For 15 crystals of three elements, the formation energy and density of states near the Fermi level given below were calculated with PBEsol using GPAW. Mean atomic mass is fixed by the formula and needs no calculation.

| crystal | structure | formation energy (eV/atom) | DOS within 0.2 eV of the Fermi level (states/eV per atom) | mean atomic mass (u) |
|---|---|---|---|---|
| Ag2SnTe3 | Imm2 | −0.08 | 0.154 | 119.5 |
| Zn2SbBr | P3m1 | −0.21 | 0.164 | 83.1 |
| Ni3Si5Bi | P3m1 | −0.31 | 0.253 | 58.4 |
| Ti2WSi6 | C222 | −0.60 | 0.278 | 49.8 |
| TiTaAl6 | Cmmm | −0.37 | 0.294 | 48.8 |
| GaAu4Sn | R3 | −0.07 | 0.298 | 162.7 |
| LiLaBi2 | P4/nmm | −0.79 | 0.311 | 141.0 |
| WMoN2 | P6_3/mmc | −0.48 | 0.359 | 77.0 |
| TiNb2N3 | I4/mmm | −1.44 | 0.462 | 45.9 |
| TaVC2 | I4_1/amd | −0.53 | 0.494 | 64.0 |
| Hf3V2N5 | Immm | −1.53 | 0.537 | 70.7 |
| Ti2SiC | Pmm2 | −0.36 | 0.584 | 34.0 |
| Zr3CN | R3c | −1.16 | 0.742 | 59.9 |
| LiTlCo2 | P6_3/mmc | 0.33 | 1.058 | 82.3 |
| AlIr2W | Heusler | −0.10 | 1.359 | 148.8 |

Of the crystals listed, AlIr2W has the highest density of states near the Fermi level (1.359 states/eV per atom) and Ag2SnTe3 the lowest density of states near the Fermi level (0.154 states/eV per atom). No consistent connection between density of states near the Fermi level and formation energy appears in the table.